**Density, mean nearest-neighbour distance and band gap for a set of crystals that contain strontium**

For this exercise I calculated the density, mean nearest-neighbour distance and band gap of 6 crystals that contain strontium with PBEsol, running Quantum ESPRESSO, and collected the results in the table below.

| crystal | structure | density (g/cm³) | mean nearest-neighbour distance (Å) | band gap (eV) |
|---|---|---|---|---|
| SrZrHfPbO6 | F-43m | 7.84 | 2.227 | 3.023 |
| SrAg2As2 | P4/nmm | 6.99 | 2.746 | 0.000 |
| Sr2HfTiO6 | P4/mbm | 6.60 | 2.104 | 2.009 |
| BaSrZr2O6 | P4/mmm | 5.82 | 2.242 | 3.229 |
| Sr2Bi | I4/mmm | 5.64 | 3.402 | 0.000 |
| SrCaPI | P4/mmm | 3.97 | 3.055 | 0.000 |

The mean nearest-neighbour distance ranges from 2.104 Å for Sr2HfTiO6 up to 3.402 Å for Sr2Bi. I see a tendency for band gap and mean nearest-neighbour distance to move in opposite directions, with some exceptions. Compare BaSrZr2O6 with Sr2HfTiO6: with band gap values of 3.229 eV and 2.009 eV, the band gap of BaSrZr2O6 is larger. Its mean nearest-neighbour distance, however, is larger, at 2.242 Å against 2.104 Å. Keep in mind that these calculations say nothing about whether each crystal can actually be made. Some are known only on paper.